## Table of maximum atomic spin moment and maximum gap near the Fermi level for point defects in crystals that contain arsenic

Ran 6 point defects in crystals that contain arsenic in VASP 6.6.1 with LDA. The table lists the resulting maximum atomic spin moment and maximum gap near the Fermi level. Note on geometry. Relaxed earlier with PBEsol, a different method.

```
crystal	crystal structure	defect	max. spin moment of an atom (μB)	max. gap near the Fermi level (eV)
CaMgAsI	Pmm2	Ge-doped, cell of 32 atoms	0.260	0.328
Al8SbAs7	C2	Al-on-As antisite (site 1 of 4), cell of 32 atoms	0.000	0.433
Al4AsP3	Cm	As vacancy, cell of 31 atoms	0.041	1.037
CdAs2O6	P-31m	Ge-doped, cell of 27 atoms	0.065	2.070
CsAs4F13	I-4	F vacancy (site 4 of 4), cell of 35 atoms	0.395	2.540
Li3AsO4	Pmn2_1	N-doped, cell of 32 atoms	0.535	2.975
```

Maximum atomic spin moment runs from 0.000 μB for the Al-on-As antisite in Al8SbAs7 up to 0.535 μB for N-doped Li3AsO4. Maximum gap near the Fermi level and maximum atomic spin moment tend to rise together here. There are exceptions. The As vacancy in Al4AsP3 is an exception with respect to Ge-doped CaMgAsI. Its maximum gap near the Fermi level is larger (1.037 eV against 0.328 eV), but its maximum atomic spin moment is smaller (0.041 μB against 0.260 μB).